**Point defects in crystals that contain molybdenum: defect formation energy, maximum shift of a host atom and maximum gap near the Fermi level**

For 7 point defects in crystals that contain molybdenum, the table gives the defect formation energy, maximum shift of a host atom and maximum gap near the Fermi level as calculated with PBEsol in GPAW.

| crystal | crystal structure | defect | defect formation energy (eV) | max. shift of a host atom (Å) | max. gap near the Fermi level (eV) |
|---|---|---|---|---|---|
| Rb4MoS4 | P-43m | F interstitial, cell of 37 atoms | -4.4 | 0.1 | 1.8 |
| WMoO6 | P4cc | Mo-on-W antisite, cell of 32 atoms | 0.9 | 0.0 | 0.6 |
| MoSe2 | – | Se-on-Mo antisite, sheet, cell of 36 atoms | 3.1 | 0.2 | 0.5 |
| WMo2Se6 | – | Se-on-Mo antisite (site 1 of 2), sheet, cell of 27 atoms | 5.2 | 0.2 | 0.6 |
| Mo4Se7S | – | Se vacancy (site 1 of 3), sheet, cell of 35 atoms | 2.6 | 0.1 | 1.1 |
| Mo3Se2S4 | – | Mo vacancy (next to 3 S and 3 Se), sheet, cell of 26 atoms | 6.8 | 0.4 | 0.8 |
| W2MoSe2S4 | – | Se-on-W antisite (next to 4 S and 2 Se), sheet, cell of 27 atoms | 5.9 | 0.2 | 0.9 |

A larger maximum shift of a host atom mostly goes with a higher defect formation energy in this table. The tendency does not hold for the F interstitial in Rb4MoS4 and the Mo-on-W antisite in WMoO6: the F interstitial in Rb4MoS4 has the larger maximum shift of a host atom, 0.1 Å against 0.0 Å, but a lower defect formation energy, -4.4 eV against 0.9 eV. The defect formation energy ranges from -4.4 eV for the F interstitial in Rb4MoS4 to 6.8 eV for the Mo vacancy in Mo3Se2S4. For the defect energies, atoms are taken from or given to the pure elements, and the defects carry no charge.